### Calculated elastic constant C13, Poisson's ratio and density of crystals of space group P4/mmm

The table lists the elastic constant C13, Poisson's ratio and density of 7 crystals of space group P4/mmm, calculated with r2SCAN in the unnamed code.

| crystal | C13 (GPa) | Poisson's ratio | density (g/cm³) |
|---|---|---|---|
| FeSi2 | 103 | 0.21 | 5.07 |
| Ti2TaAl5 | 69 | 0.22 | 5.37 |
| SrCaS2 | 21 | 0.22 | 3.13 |
| TaCo2Rh | 192 | 0.26 | 13.17 |
| TiTaAl2 | 93 | 0.27 | 7.19 |
| CoRuMo2 | 220 | 0.31 | 10.71 |
| Nb3W | 152 | 0.42 | 11.06 |

Where the density is higher, the elastic constant C13 is mostly higher too. Ti2TaAl5 departs from this pattern relative to FeSi2. Its density is higher, 5.37 g/cm³ against 5.07 g/cm³, while its elastic constant C13 is lower, 69 GPa against 103 GPa. The highest elastic constant C13 in the table belongs to CoRuMo2, at 220 GPa, and the lowest to SrCaS2, at 21 GPa.